For 8 crystals of space group Amm2, the table gives density, formation energy and volume per atom as calculated with rev-vdW-DF2 in CP2K 2026.2.

| crystal | density (g/cm³) | formation energy (eV/atom) | volume per atom (Å³) |
|---|---|---|---|
| TiTa2CN2 | 10.94 | -1.13 | 11.4 |
| Zr2Ru3MoSi3 | 8.04 | -0.70 | 15.3 |
| TiAlRu | 6.31 | -0.40 | 15.4 |
| Cd2SeS | 5.86 | -0.47 | 23.8 |
| Ca2GaPb | 5.05 | -0.51 | 29.4 |
| Ca2GaSn | 3.88 | -0.60 | 28.8 |
| Ca2GaGe | 3.58 | -0.63 | 25.8 |
| Ca2GaSi | 2.95 | -0.54 | 25.0 |

Looking at the density alone, the range runs from 2.95 g/cm³ for Ca2GaSi to 10.94 g/cm³ for TiTa2CN2. As a rule, a higher density goes with a smaller volume per atom in this table. Ca2GaPb runs against this: its density is higher than that of Ca2GaSi (5.05 g/cm³ against 2.95 g/cm³), yet its volume per atom, 29.4 Å³, is larger than the 25.0 Å³ of Ca2GaSi. Density equals mean atomic mass divided by volume per atom. Ca2GaPb has the larger volume per atom, but its atoms average 89.3 u against 44.5 u for Ca2GaSi, which makes Ca2GaPb the denser of the two.